Here you will find 12 crystals that contain titanium, each with its shear modulus, density, Fermi velocity and volume per atom as calculated in SIESTA 5.4.2 at the PBE level.

```
crystal   structure  shear modulus (GPa)  density (g/cm³)  mean Fermi velocity (×10⁵ m/s)  volume per atom (Å³)
TiH2         I4/mmm                19.34            3.843                            2.28                   7.2
Ti3Sn    Cu3Au type                33.40            5.987                            1.83                  18.2
TiSi      NiAs type                39.50            3.692                            3.00                  17.1
TiCo2Hg     Heusler                44.94           10.873                            2.74                  14.0
Ti2ZnSn        Pmmm                57.30            6.600                            3.12                  17.6
TiAs      rock salt                61.14            5.741                            4.17                  17.8
TiNbRu2     Heusler                67.49            9.239                            3.25                  15.4
TiTaAl2        Pmmm                69.11            7.101                            4.07                  16.5
TiTaRu2     Heusler                73.65           11.617                            3.35                  15.4
TiMoSi2       P-6m2                78.88            5.515                            3.97                  15.1
TiP       rock salt                81.87            4.189                            5.06                  15.6
TiAlRu2     Heusler                95.38            8.110                            3.28                  14.2
```

The highest shear modulus belongs to TiAlRu2, and the lowest to TiH2. In general, where the Fermi velocity is higher, the shear modulus is higher too, with some exceptions. It does not hold for TiAs and TiAlRu2. Here the crystal with the higher Fermi velocity, TiAs (4.17 ×10⁵ m/s against 3.28 ×10⁵ m/s), is also the one whose shear modulus is lower (61.14 GPa against 95.38 GPa). Splitting the table helps here: 3 crystals contain ruthenium, with a mean shear modulus of 78.84 GPa, against 53.94 GPa for the others.